### Table of longitudinal speed of sound, Debye temperature and mean nearest-neighbour distance for a set of crystals of space group I4/mmm

Using UPET with PET-MAD-S 1.6, we computed the longitudinal speed of sound, Debye temperature and mean nearest-neighbour distance for a set of 8 crystals of space group I4/mmm, listed in the table that follows.

```
crystal   longitudinal speed of sound (km/s)  elastic Debye temperature (K)  mean nearest-neighbour distance (Å)
Na3Sb                                  3.535                            226                               3.2205
Sn5Te4S                                3.307                            192                               3.0623
Al3In                                  4.596                            223                               2.9508
Li3AuBr4                               3.188                            195                               2.7143
Ta2S5                                  5.050                            258                               2.3241
Ta3NbC4                                5.858                            489                               2.2228
YSc2N3                                 8.572                            764                               2.2107
Sr2ZnH6                                4.445                            381                               2.0649
```

The highest longitudinal speed of sound belongs to YSc2N3 and the lowest longitudinal speed of sound to Li3AuBr4, with 8.572 km/s and 3.188 km/s respectively. There is a general tendency for a higher Debye temperature to come with a higher longitudinal speed of sound, with some exceptions. Not every crystal fits, though. Sn5Te4S has a longitudinal speed of sound of 3.307 km/s against 3.188 km/s for Li3AuBr4, but its Debye temperature, at 192 K, is lower than the 195 K of Li3AuBr4.